### Longitudinal speed of sound and minimum optical phonon frequency across a set of crystals that contain aluminium

The table lists the longitudinal speed of sound and minimum optical phonon frequency of 10 crystals that contain aluminium, all calculated with SevenNet-l3i5+D3(BJ) in SevenNet 0.13.0.

```
crystal         structure  longitudinal speed of sound (km/s)  min. optical phonon at Γ (cm⁻¹)
Al4SbAs2P            Amm2                                5.31                            55.55
Zn2AlIn3O8           R-3m                                6.28                            71.42
AlCuNCl              P3m1                                6.70                            77.66
Sr3TaAl3Si2O14       P321                                6.18                            80.47
AlNO4              P3_221                                6.63                            81.74
GaAlP2               P3m1                                6.59                            95.92
YAlN2                P3m1                                6.76                           162.69
ScAlGa2O6              R3                                7.88                           166.85
Al5GaN6                R3                                9.62                           198.21
ScAlO3                R3c                                8.96                           235.16
```

Where the longitudinal speed of sound is higher, the minimum optical phonon frequency is usually higher too. An exception is AlCuNCl against GaAlP2: AlCuNCl has the higher longitudinal speed of sound of the two (6.70 km/s against 6.59 km/s), yet its minimum optical phonon frequency of 77.66 cm⁻¹ is lower than that of GaAlP2 (95.92 cm⁻¹). The minimum optical phonon frequency ranges from 55.55 cm⁻¹ for Al4SbAs2P to 235.16 cm⁻¹ for ScAlO3.